For 17 crystals that contain zinc, the band gap and mean nearest-neighbour distance were calculated with PBEsol+D3(BJ), using SIESTA, and are collected in the following table. No calculation was needed for the mean atomic mass, since it follows from the formula.

| crystal | structure | band gap (eV) | mean atomic mass (u) | mean nearest-neighbour distance (Å) |
|---|---|---|---|---|
| ZnH2SO5 | P-1 | 4.66 | 19.94 | 1.40 |
| ZnSiO3 | R-3 | 4.25 | 28.29 | 1.82 |
| Mg5ZnO6 | Cmmm | 2.93 | 23.57 | 2.10 |
| Mg3ZnO4 | Pm-3m | 2.44 | 25.29 | 2.10 |
| MgZnO2 | Pmc2_1 | 2.08 | 30.42 | 1.96 |
| Zn2SeS | P-4m2 | 1.82 | 60.45 | 2.36 |
| MgZnO2 | R3m | 1.78 | 30.42 | 1.96 |
| MgZnO2 | P4/mmm | 1.77 | 30.42 | 2.11 |
| ZnHgF4 | Cmmm | 1.67 | 56.99 | 2.06 |
| MgZn7O8 | Fm-3m | 1.36 | 38.12 | 2.10 |
| ZnGeP2 | I-42d | 1.10 | 49.99 | 2.33 |
| ZnCdTe2 | P-4m2 | 1.05 | 108.25 | 2.67 |
| ZnO | P4_2/mnm | 1.00 | 40.69 | 1.93 |
| ZnCd3Te4 | P-43m | 0.96 | 114.13 | 2.69 |
| ZnCdTe2 | P3m1 | 0.95 | 108.25 | 2.67 |
| ZnSnO2 | P2_1/m | 0.92 | 54.02 | 2.04 |
| Zn2HgTe2Se | P3m1 | 0.00 | 110.92 | 2.57 |

The mean atomic mass and the band gap broadly run in opposite directions: the crystals with a higher mean atomic mass mostly have a smaller band gap. This does not hold for Zn2SeS and MgZn7O8. The mean atomic mass of Zn2SeS is higher (60.45 u against 38.12 u), but its band gap is larger, at 1.82 eV against 1.36 eV. The tendency is also broken by ZnCdTe2 (P-4m2) and ZnSnO2. Although a higher mean atomic mass is found for ZnCdTe2 (P-4m2) (108.25 u, compared with 54.02 u for ZnSnO2), its band gap, 1.05 eV, is larger than the 0.92 eV of ZnSnO2. The 4 crystals that contain tellurium have a mean band gap of 0.74 eV, and the others one of 2.14 eV.